# Computed formation energy, net spin moment per atom and band gap on the k-point mesh of some crystals that contain manganese

Here we compare 11 crystals that contain manganese by their formation energy, net spin moment per atom and band gap on the k-point mesh. The values are not measured but calculated, with PBE+U in VASP 6.6.1. A gap below 0.1 eV counts as zero.

```
crystal,structure,formation energy (eV/atom),net moment per atom (μB),gap on the k-point mesh (eV)
Rb3MnO3,P2_1/c,-1.664,0.000,1.8
MnIn2CoO6,P2_1/c,-1.767,0.600,1.1
K2Mn2Sb2O7,P-3m1,-1.839,0.615,0.0
Mn4GeO7,P6_3,-2.037,0.000,1.3
KMnPtF5,Imma,-2.399,0.000,0.6
Ba2SrMn3O7,Pmmm,-2.521,1.000,0.0
Ba2YMn4O8,Cmmm,-2.541,1.224,0.0
Ba3SrMn2O6,Cc,-2.626,0.000,2.4
Rb4MnNi3F12,R-3m,-2.743,0.050,4.5
Y4Mn3ZnO12,P-1,-2.986,0.550,0.7
Cs2KMnF6,I4/mmm,-3.010,0.400,1.7
```

The 3 crystals that contain barium have a mean net spin moment per atom of 0.741 μB, the others one of 0.277 μB. By and large, the band gap on the k-point mesh falls as the net spin moment per atom rises in this table, so that a larger net spin moment per atom usually means a smaller band gap on the k-point mesh. Not every pair fits, however. For Cs2KMnF6 and KMnPtF5 the net spin moment per atom is 0.400 μB and 0.000 μB, and the band gap on the k-point mesh is 1.7 eV and 0.6 eV, so the larger net spin moment per atom here goes with the larger band gap on the k-point mesh. The comparison of Rb4MnNi3F12 with Mn4GeO7 provides a further case. For Rb4MnNi3F12 the net spin moment per atom is 0.050 μB, which is larger than the 0.000 μB found for Mn4GeO7, and yet the band gap on the k-point mesh of Rb4MnNi3F12, at 4.5 eV, is larger than that of Mn4GeO7, at 1.3 eV.